## Calculated density of states near the Fermi level, Fermi velocity and minimum optical phonon frequency for crystals that contain aluminium

Using CP2K with optB88-vdW, we computed the density of states near the Fermi level, Fermi velocity and minimum optical phonon frequency of 8 crystals that contain aluminium. The results are listed in the table.

| crystal | structure | DOS within 0.2 eV of the Fermi level (states/eV per atom) | mean Fermi velocity (×10⁵ m/s) | min. optical phonon at Γ (cm⁻¹) |
|---|---|---|---|---|
| TiAlPt2 | P4/mmm | 0.8 | 3.4 | 74.09 |
| AlTc2 | I4/mmm | 0.6 | 4.3 | 253.48 |
| AlGaCo2 | P4/mmm | 0.5 | 2.5 | 173.73 |
| Al2NiPt | P4/mmm | 0.4 | 7.7 | 91.74 |
| AlCuAgPt | Pmmm | 0.4 | 7.2 | 68.76 |
| Li2AlPt | F-43m | 0.3 | 8.6 | 196.20 |
| Li2AlAg | F-43m | 0.3 | 10.0 | 169.37 |
| AlCu | WC type | 0.2 | 8.8 | 182.04 |

Of all the crystals in the table, AlTc2 had the highest minimum optical phonon frequency (253.48 cm⁻¹), and AlCuAgPt had the lowest minimum optical phonon frequency (68.76 cm⁻¹). Sorting the crystals by minimum optical phonon frequency did not bring them into any recognisable order of density of states near the Fermi level.